**Densities of states near the Fermi level of crystals that contain niobium**

The table lists the densities of states near the Fermi level of 9 crystals that contain niobium, as calculated with PBE in GPAW 26.7.0. The calculations were performed on structures previously relaxed at the r2SCAN level. The column of mean atomic masses is taken from the formulas and does not stem from the calculations.

| crystal | DOS within 0.2 eV of the Fermi level (states/eV per atom) | mean atomic mass (u) |
|---|---|---|
| TaNbB2 (P-6m2) | 0.146 | 74 |
| NbN (NiAs type) | 0.200 | 53 |
| NbWSi4 (Cmmm) | 0.261 | 65 |
| Ti2NbVSi4 (Pmmm) | 0.578 | 44 |
| NbN (zinc blende) | 0.704 | 53 |
| Nb2Ru3MoSi3 (Amm2) | 0.741 | 74 |
| TiNbMo2 (Imm2) | 0.869 | 83 |
| Nb3Ga (Pm-3n) | 1.540 | 87 |
| Nb3In (Pm-3n) | 1.611 | 98 |

Where the mean atomic mass is higher, the density of states near the Fermi level is, as a rule, higher too. This tendency is not followed by TaNbB2 and Ti2NbVSi4. Although TaNbB2 has the higher mean atomic mass (74 u against 44 u), its density of states near the Fermi level is lower (0.146 states/eV per atom against 0.578 states/eV per atom). Of all entries, the density of states near the Fermi level is highest for Nb3In (1.611 states/eV per atom) and lowest for TaNbB2 (0.146 states/eV per atom).